For 15 crystals that contain titanium, the volume per atom, formation energy and density of states near the Fermi level were calculated with OFR2 using VASP 6.6.1, and the results are given below.

```
crystal    structure  volume per atom (Å³)  formation energy (eV/atom)  DOS within 0.2 eV of the Fermi level (states/eV per atom)
Ba2TiNbO6      Fm-3m                13.077                      -3.173                                                      0.215
KSrTi2O6      P4/mmm                11.933                      -2.860                                                      0.450
Ti3PO2         P-3m1                11.364                      -1.888                                                      0.724
HfTi2VN4        Pmm2                 9.737                      -1.707                                                      0.543
Ti3SbO2        P-3m1                12.712                      -1.644                                                      0.823
ZrHf2TiN2       Amm2                14.578                      -1.407                                                      0.431
Hf2TiTaN2       Amm2                13.908                      -1.322                                                      0.403
Ti5C2N3        P-6m2                10.067                      -1.102                                                      0.800
Ti2AlC          R-3m                13.793                      -0.762                                                      0.357
Zr2TiAl       P4/mmm                19.544                      -0.201                                                      1.064
Ti7Ir           Pm-3                16.064                      -0.186                                                      1.881
Zr2TiIn       P4/mmm                20.915                      -0.184                                                      0.952
TiAl4Cu       I4/mmm                18.248                      -0.029                                                      0.883
Ti2Ta           Cmcm                17.315                       0.090                                                      1.258
Ti2Nb           Cmcm                17.290                       0.091                                                      1.327
```

Where the formation energy is higher, the volume per atom is mostly larger too. The tendency does not hold for Ti5C2N3 and Ba2TiNbO6. Although the formation energy of Ti5C2N3, -1.102 eV/atom, is higher than that of Ba2TiNbO6, -3.173 eV/atom, its volume per atom of 10.067 Å³ is smaller than the 13.077 Å³ of Ba2TiNbO6.

At 0.091 eV/atom, the formation energy of Ti2Nb is the highest in the table. The lowest is that of Ba2TiNbO6, at -3.173 eV/atom. Ti7Ir and Zr2TiIn have nearly the same formation energy, -0.186 eV/atom and -0.184 eV/atom, but clearly different volumes per atom, 16.064 Å³ and 20.915 Å³.